## Calculated effective hole mass, effective electron mass and minimum direct gap for crystals of four elements

The effective hole mass, effective electron mass and minimum direct gap shown for these 14 crystals of four elements come from PBE calculations run in CP2K. Relaxation of the crystal structures was done first, with r2SCAN. The column of mean atomic mass is taken from the formula of each crystal.

```
crystal       structure  hole mass (mₑ)  electron mass (mₑ)  minimum direct gap (eV)  mean atomic mass (u)
Al5In2As6P           Cm            0.22                0.09                    1.239                 60.36
Mg3Zn2Cd3Te8         Pm            0.26                0.10                    1.105                 97.61
Sn4Te2SeS            Pm            0.29                0.16                    0.796                105.13
Ba2NbBiO6          I4/m            0.38                0.55                    2.192                 67.25
Mg2Cd4Se3S3        P3m1            0.40                0.13                    1.065                 69.28
BaZr2PbO6          Cmcm            0.73                0.63                    3.256                 62.30
YScBN3               Pm            1.11                0.68                    1.010                 31.12
NaLaHf2O6         I-42m            1.25                0.95                    4.119                 61.49
SiGeSnS6             Cc            1.25                0.58                    1.932                 45.75
RbTiCuN2          P-4m2            1.45                0.42                    1.208                 44.98
ZrIn2SnO6           R32            1.72                0.87                    1.552                 53.56
KAlSiO4            P6_3            1.96                0.50                    4.807                 22.59
K3NaTe2O6           P-3            2.05                1.20                    3.797                 40.96
Si2GePbO8          P3m1            2.37                0.63                    1.337                 38.67
```

The effective electron mass ranges from 0.09 mₑ for Al5In2As6P to 1.20 mₑ for K3NaTe2O6. Crystals with a larger effective electron mass tend to have a larger effective hole mass, though not in every case.

YScBN3 runs against this: its effective electron mass is larger than that of KAlSiO4 (0.68 mₑ against 0.50 mₑ), yet its effective hole mass is smaller (1.11 mₑ against 1.96 mₑ). The 7 crystals that contain oxygen have a mean effective electron mass of 0.76 mₑ. The others average 0.31 mₑ.